### Results for crystals of the Cu3Au type that contain silver: lattice parameter a and maximum zone-centre phonon frequency without LO shift

The table lists the lattice parameter a and maximum zone-centre phonon frequency without LO shift of 19 crystals of the Cu3Au type that contain silver, calculated with MACE-MPA-0 in MACE 0.3.16.

```
crystal,a (Å),"max. phonon at Γ, no LO shift (cm⁻¹)"
Co3Ag,3.70,222.2
Cu3Ag,3.79,206.9
AgPt3,3.99,176.6
AgMo3,3.99,201.0
NiAg3,4.02,170.9
Al3Ag,4.06,265.4
Ag3Ru,4.09,163.3
Ti3Ag,4.09,191.6
AlAg3,4.10,179.3
Ag3Pd,4.10,162.1
VAg3,4.13,142.4
TiAg3,4.15,142.2
TaAg3,4.17,134.4
NbAg3,4.20,146.0
InAg3,4.24,132.5
Ag3Sn,4.28,118.4
Zr3Ag,4.40,176.9
AgPb3,4.84,67.0
AgBi3,4.87,45.9
```

The lattice parameter a mostly fell as the maximum zone-centre phonon frequency without LO shift rose across the table. Zr3Ag (maximum zone-centre phonon frequency without LO shift 176.9 cm⁻¹, lattice parameter a 4.40 Å) and VAg3 (maximum zone-centre phonon frequency without LO shift 142.4 cm⁻¹, lattice parameter a 4.13 Å) did not fit: the crystal with the higher maximum zone-centre phonon frequency without LO shift had the larger lattice parameter a. Down one group of the periodic table, the maximum zone-centre phonon frequency without LO shift changed without a steady trend: VAg3 142.4 cm⁻¹, NbAg3 146.0 cm⁻¹, TaAg3 134.4 cm⁻¹.